### Maximum gap near the Fermi level and maximum shift of a host atom of lithium interstitials: calculated values

This table contains 10 lithium interstitials. For each, the maximum gap near the Fermi level and maximum shift of a host atom were calculated with PBE in VASP 6.6.1.

| crystal | crystal structure | defect | max. gap near the Fermi level (eV) | max. shift of a host atom (Å) |
|---|---|---|---|---|
| AlAs | zinc blende | Li interstitial, cell of 33 atoms | 1.438 | 0.05 |
| SiC | I-4m2 | Li interstitial, +1% biaxial strain in the (001) plane, cell of 33 atoms | 1.139 | 0.09 |
| Si5Ge | P3m1 | Li interstitial, cell of 25 atoms | 0.594 | 0.09 |
| MgZn2O3 | P3m1 | Li interstitial, cell of 49 atoms | 1.137 | 0.14 |
| LiC | Immm | Li interstitial, cell of 33 atoms | 3.167 | 0.19 |
| ZnIn2S4 | spinel | Li interstitial, cell of 29 atoms | 1.026 | 0.24 |
| BaS | rock salt | Li interstitial, cell of 33 atoms | 2.190 | 0.26 |
| GeSn3O8 | P2/m | Li interstitial, cell of 25 atoms | 0.641 | 0.26 |
| MgS | rock salt | Li interstitial, cell of 33 atoms | 2.710 | 0.27 |
| AlInCu2O4 | R-3m | Li interstitial, cell of 33 atoms | 0.283 | 0.28 |

No consistent trend connects the maximum gap near the Fermi level with the maximum shift of a host atom here. The maximum shift of a host atom is largest for the Li interstitial in AlInCu2O4, at 0.28 Å, and smallest for the Li interstitial in AlAs, at 0.05 Å.